The data set covers 10 crystals of space group P4mm that contain gallium. Their density, lattice parameter a and density of states near the Fermi level are computed values, from r2SCAN calculations run in VASP.

| crystal | density (g/cm³) | a (Å) | DOS within 0.2 eV of the Fermi level (states/eV per atom) |
|---|---|---|---|
| Mn2AlGaSn2 | 6.61 | 4.230 | 0.50 |
| GaInSbAs | 6.09 | 3.861 | 0.34 |
| GaInSbP | 5.70 | 3.751 | 0.33 |
| GaAgTeSe | 6.72 | 3.452 | 0.38 |
| MnCr3GaSn | 8.52 | 2.975 | 0.79 |
| MnCr3GaIn | 8.37 | 2.929 | 0.74 |
| GaTlTeSe | 7.20 | 3.493 | 0.36 |
| AlGaCu2Rh2Ru2 | 10.04 | 2.958 | 1.20 |
| Mn2AlGaIn2 | 6.49 | 4.185 | 0.42 |
| MnCr3AlGa | 7.10 | 2.892 | 0.62 |

As a rule, though not without exception, a larger lattice parameter a is accompanied by a lower density in this set. The trend does not hold for Mn2AlGaSn2 and GaInSbP. Although Mn2AlGaSn2 has the larger lattice parameter a of the two (4.230 Å versus 3.751 Å), its density of 6.61 g/cm³ is higher than that of GaInSbP (5.70 g/cm³).